### Crystals of space group R-3m: calculated minimum optical phonon frequency, volume per atom, density and maximum zone-centre phonon frequency without LO shift

The minimum optical phonon frequency, volume per atom, density and maximum zone-centre phonon frequency without LO shift shown below for 13 crystals of space group R-3m were calculated with PBEsol, with every run done in GPAW.

```
crystal,min. optical phonon at Γ (cm⁻¹),volume per atom (Å³),density (g/cm³),"max. phonon at Γ, no LO shift (cm⁻¹)"
TlBiTe2,49,33.5,8.3,107.8
CdPbTe2,55,29.8,8.0,113.9
TlBiSe2,46,28.6,8.3,144.1
NaInTe2,59,29.5,5.5,162.5
In2SbP,80,23.6,6.7,186.1
CsYSe2,58,31.2,5.1,203.6
TlAsS2,47,21.9,6.5,256.1
BaSrF4,78,17.7,4.7,302.4
SrMgF4,-109,13.0,4.0,393.4
ZrCdN2,72,12.6,7.7,585.9
TlCu3O2,65,16.4,7.2,638.3
LaCuO2,113,17.8,5.5,647.5
ZrTiC2,227,11.3,6.0,688.6
```

Where the volume per atom is larger, the maximum zone-centre phonon frequency without LO shift is usually lower. CsYSe2 goes against the trend when set beside TlBiSe2. Its volume per atom is larger, 31.2 Å³ against 28.6 Å³, while its maximum zone-centre phonon frequency without LO shift is higher, 203.6 cm⁻¹ against 144.1 cm⁻¹.

Likewise, LaCuO2 has a larger volume per atom than SrMgF4 (17.8 Å³ and 13.0 Å³), and yet the maximum zone-centre phonon frequency without LO shift is higher for LaCuO2, with 647.5 cm⁻¹ as opposed to 393.4 cm⁻¹ for SrMgF4. With almost equal volume per atom, 17.7 Å³ for BaSrF4 and 17.8 Å³ for LaCuO2, the two crystals still differ clearly in maximum zone-centre phonon frequency without LO shift: 302.4 cm⁻¹ and 647.5 cm⁻¹. Of all the crystals in the table, ZrTiC2 has the highest maximum zone-centre phonon frequency without LO shift (688.6 cm⁻¹) and TlBiTe2 has the lowest maximum zone-centre phonon frequency without LO shift (107.8 cm⁻¹). The 3 crystals that contain tellurium have a mean maximum zone-centre phonon frequency without LO shift of 128.1 cm⁻¹, compared with 404.6 cm⁻¹ for the rest. The phonon frequencies below include negative numbers. These are the usual way of writing imaginary frequencies, and their presence means that this form of the structure is not stable.